What follows are the calculated lattice parameter a and Young's modulus of 9 crystals of space group P-6m2. The method was PBE+D3(BJ), and the program was VASP.

| crystal | a (Å) | Young's modulus (GPa) |
|---|---|---|
| WMoTe4 | 3.50 | 95 |
| AlBAsN | 3.25 | 116 |
| WMoS4 | 3.15 | 115 |
| InBSbN | 3.66 | 75 |
| TaMoSe4 | 3.36 | 85 |
| WMoO4 | 2.82 | 149 |
| HfTaSe4 | 3.53 | 78 |
| AlBPN | 3.16 | 128 |
| WMoSe4 | 3.28 | 104 |

The lattice parameter a and the Young's modulus mostly pull in opposite directions. A larger lattice parameter a usually comes with a lower Young's modulus. The tendency does not hold for WMoTe4 and TaMoSe4. Of the two, WMoTe4 has the larger lattice parameter a, at 3.50 Å compared with 3.36 Å. But its Young's modulus of 95 GPa is higher than the 85 GPa of TaMoSe4. The 3 crystals that contain selenium have a mean Young's modulus of 89 GPa. The others average 113 GPa.